**Density and mean nearest-neighbour distance of crystals that contain arsenic**

Here are the calculated density and mean nearest-neighbour distance of 11 crystals that contain arsenic. Method: PET-OMat-S, run in UPET.

| crystal | structure | density (g/cm³) | mean nearest-neighbour distance (Å) |
|---|---|---|---|
| Mg3As2 | P4_2/nmc | 3.04 | 2.6280 |
| Cs4Sb3As2P | Cm | 3.87 | 3.0323 |
| Al2Ga3InAs4P2 | P1 | 4.34 | 2.4387 |
| Al2GaSb2As | P3m1 | 4.40 | 2.5867 |
| Ga8As5P3 | Amm2 | 4.70 | 2.4267 |
| ZnSiSbAs | Pc | 4.80 | 2.4724 |
| Ca3Ag3As2P | P-62c | 5.41 | 2.8107 |
| In4As2PN | Pm | 5.45 | 2.4158 |
| CoNiAsP | Pmm2 | 7.07 | 2.3392 |
| SmCoAsF | P4/nmm | 8.03 | 2.4352 |
| TaNbAsN | Pc | 9.11 | 2.1791 |

Cs4Sb3As2P has the largest mean nearest-neighbour distance, at 3.0323 Å. TaNbAsN has the smallest mean nearest-neighbour distance, at 2.1791 Å. In most cases, the crystal with the higher density has the smaller mean nearest-neighbour distance. Ca3Ag3As2P is an exception. Its density is higher than that of Al2Ga3InAs4P2 (5.41 g/cm³ against 4.34 g/cm³), but its mean nearest-neighbour distance is larger (2.8107 Å against 2.4387 Å).